**Table of effective hole mass and band gap for crystals that contain sulfur**

Below you will find 12 crystals that contain sulfur, each with its effective hole mass and band gap as calculated in CP2K with LDA. The structures were not relaxed with the same method. That step had been done with PBEsol beforehand. Band gaps calculated with LDA are usually smaller than measured ones.

```
crystal       structure  hole mass (mₑ)  band gap (eV)
ZnCd3SeS3          Ima2           0.244           0.74
ZnCd3SeS3          Imm2           0.247           0.80
Zn3Cd2SeS4          R3m           0.269           1.04
Pb6Te2SeS3         P3m1           0.270           0.67
Zn8Cd2TeSeS8         Pm           0.292           0.45
CdZnS2             P3m1           0.358           1.11
ScCu3S3             R-3           0.369           0.90
Mg2GeS2O2            Cm           0.559           0.85
Mg3SeS2            P31m           0.597           2.73
Mg6Te3Se2S           Pm           0.632           1.69
Mg6SeS5            P3m1           0.652           2.38
Na5YSe2S2          P2_1           1.711           2.31
```

The band gap ranges from 0.45 eV for Zn8Cd2TeSeS8 up to 2.73 eV for Mg3SeS2. The effective hole mass and the band gap mostly move together in this table, with a larger effective hole mass usually meaning a larger band gap. An example that does not fit is Zn8Cd2TeSeS8, whose effective hole mass of 0.292 mₑ is larger than the 0.247 mₑ of ZnCd3SeS3 (Imm2), while its band gap, at 0.45 eV, is smaller than the 0.80 eV of ZnCd3SeS3 (Imm2). If you separate out the 4 crystals that contain magnesium, their mean band gap is 1.91 eV, compared with 1.00 eV for the rest.